Below are 6 aluminium vacancies in crystals that contain oxygen. Their maximum atomic spin moment and gap between filled and empty levels come from calculations with HSE06 in the unnamed code. The crystal structures were relaxed with PBE before these calculations.

| crystal | crystal structure | defect | max. spin moment of an atom (μB) | gap between filled and empty levels (eV) |
|---|---|---|---|---|
| Al3GaO6 | R3 | Al vacancy (site 3 of 3), cell of 69 atoms | 0.526 | 0.37 |
| Al4Bi2O9 | Pbam | Al vacancy (6-fold site), cell of 29 atoms | 0.551 | 0.00 |
| MnAlO3 | P-1 | Al vacancy, cell of 29 atoms | 3.247 | 2.04 |
| Al2GaInO6 | Cm | Al vacancy (6-fold site), cell of 29 atoms | 0.689 | 1.36 |
| TaAlN2O | Cc | Al vacancy, cell of 39 atoms | 0.584 | 0.50 |
| ScAl3O6 | R3 | Al vacancy (site 2 of 3), cell of 39 atoms | 0.531 | 0.26 |

There is a trend in the table. Crystals with a larger gap between filled and empty levels tend to have a larger maximum atomic spin moment. The trend does not hold for the Al vacancy in Al3GaO6 and the Al vacancy in Al4Bi2O9. The Al vacancy in Al3GaO6 has a gap between filled and empty levels of 0.37 eV and the Al vacancy in Al4Bi2O9 one of 0.00 eV. Still, the maximum atomic spin moment of the Al vacancy in Al3GaO6 is smaller: 0.526 μB against 0.551 μB. In the table, the maximum atomic spin moment ranges from 0.526 μB for the Al vacancy in Al3GaO6 to 3.247 μB for the Al vacancy in MnAlO3. So the Al vacancy in MnAlO3 has the largest maximum atomic spin moment and the Al vacancy in Al3GaO6 the smallest maximum atomic spin moment.